For 13 films with (100) faces, the electron affinity, minimum direct gap and surface energy were calculated with PBE, using VASP 6.6.1, and are collected in the table that follows.

| crystal | crystal structure | film | electron affinity (eV) | minimum direct gap (eV) | surface energy (J/m²) |
|---|---|---|---|---|---|
| SnSiO4(100) | P-42_1m | 11.3 Å | 5.53 | 1.89 | 0.7 |
| NaAg4Br5(100) | C2/m | 12.0 Å | 5.27 | 0.82 | 0.1 |
| Al3AsP2(100) | I-4m2 | 5.9 Å | 5.10 | 0.55 | 0.9 |
| TaSi2BiO8(100) | I-4m2 | 3.4 Å | 4.85 | 1.70 | 0.7 |
| Al3As2P(100) | I-4m2 | 10.0 Å | 4.56 | 1.16 | 0.8 |
| AlGa2SbAs2(100) | Imm2 | 8.4 Å | 4.08 | 0.71 | 0.5 |
| Ga5AsP4(100) | Imm2 | 7.9 Å | 4.02 | 1.26 | 0.7 |
| Pb5SeS4(100) | C2/m | 18.5 Å | 3.88 | 0.69 | 0.4 |
| Cd5Te2S3(100) | I-4m2 | 4.4 Å | 3.86 | 1.39 | 0.2 |
| AlGa4As5(100) | I-4 | 9.1 Å | 3.59 | 1.07 | 0.9 |
| LiBeAs(100) | P4/nmm | 11.3 Å | 2.97 | 1.63 | 0.6 |
| LaAgSO(100) | P4/nmm | 12.3 Å | 2.89 | 1.14 | 0.8 |
| ZrHfO4(100) | I-4m2 | 8.1 Å | 2.79 | 4.28 | 0.9 |

No clear tendency links the electron affinity with the minimum direct gap in this set of crystals.